**A table of density of states near the Fermi level and change in volume per atom for point defects in crystals that contain gallium**

What the table holds is the density of states near the Fermi level and change in volume per atom of 12 point defects in crystals that contain gallium, and every value comes from an r2SCAN+rVV10 calculation run in the unnamed plane-wave code.

```
crystal     crystal structure                      defect  DOS within 0.4 eV of the Fermi level (states/eV per atom)  change in volume (%)
Ti5Ga4               P6_3/mcm  Pb-doped, cell of 36 atoms                                                      0.922                   1.9
GaFe3              Cu3Au type  Cd-doped, cell of 32 atoms                                                      0.494                   1.6
ScGaInSb3                I4mm  Hg-doped, cell of 30 atoms                                                      0.430                  -0.5
Ti2GaN               P6_3/mmc  Ge-doped, cell of 32 atoms                                                      0.412                  -0.3
ScZrGa2Ge2               Amm2  Hf-doped, cell of 36 atoms                                                      0.391                  -0.1
Ta2GaC               P6_3/mmc  Zr-doped, cell of 32 atoms                                                      0.331                   1.0
YGa5Co                 P4/mmm  Fe-doped, cell of 28 atoms                                                      0.306                   0.2
AlGa8Ni6                  R-3  Zn-doped, cell of 30 atoms                                                      0.275                  -0.1
Ga3Pt2                  P-3m1  Au-doped, cell of 30 atoms                                                      0.213                   0.9
Al5GaAs3N3               P3m1                      20% Hg                                                      0.160                   6.1
Ga2CO                     R3m   F-doped, cell of 28 atoms                                                      0.074                   2.2
Al2Ga4PN5                P3m1  Zn-doped, cell of 48 atoms                                                      0.035                   0.1
```

As for change in volume per atom and density of states near the Fermi level, I can't see a clear link between them in these numbers. Here's one grouping: 3 crystals that contain aluminium, with a mean density of states near the Fermi level of 0.157 states/eV per atom, and the others, with a mean of 0.397 states/eV per atom.